Calculated Fermi velocity and density of states near the Fermi level of crystals that contain palladium

For 9 crystals that contain palladium, the table gives the Fermi velocity and density of states near the Fermi level. The calculations used LDA as implemented in Elk 10.4.9. Before these calculations, the structures were relaxed with PBEsol. The column for mean atomic mass is derived from the formula alone.

```
crystal   structure  mean Fermi velocity (×10⁵ m/s)  DOS within 0.2 eV of the Fermi level (states/eV per atom)  mean atomic mass (u)
LiPd2Sn     Heusler                            8.67                                                       0.40                  84.6
Li2GaPd       F-43m                            8.52                                                       0.36                  47.5
Li2AlPd       F-43m                            8.39                                                       0.37                  36.8
LaPd2Si        R-3m                            5.63                                                       0.53                  95.0
TaPd2          Immm                            5.32                                                       0.58                 131.3
PdIrSi2      P4/mmm                            5.03                                                       0.64                  88.7
PdPt3          Cmmm                            3.32                                                       1.81                 172.9
PdPt3    Cu3Au type                            3.10                                                       1.75                 172.9
VPd3     Cu3Au type                            1.68                                                       1.80                  92.6
```

The density of states near the Fermi level is highest for PdPt3 (Cmmm) and lowest for Li2GaPd. The Fermi velocity tends to fall as the density of states near the Fermi level rises.

Compare LiPd2Sn and Li2GaPd. The density of states near the Fermi level is 0.40 states/eV per atom for LiPd2Sn and 0.36 states/eV per atom for Li2GaPd. The Fermi velocity of LiPd2Sn, 8.67 ×10⁵ m/s, is nevertheless higher than that of Li2GaPd, 8.52 ×10⁵ m/s. Crystals that contain lithium (3 of them) have a mean density of states near the Fermi level of 0.38 states/eV per atom, compared with 1.19 states/eV per atom for the others.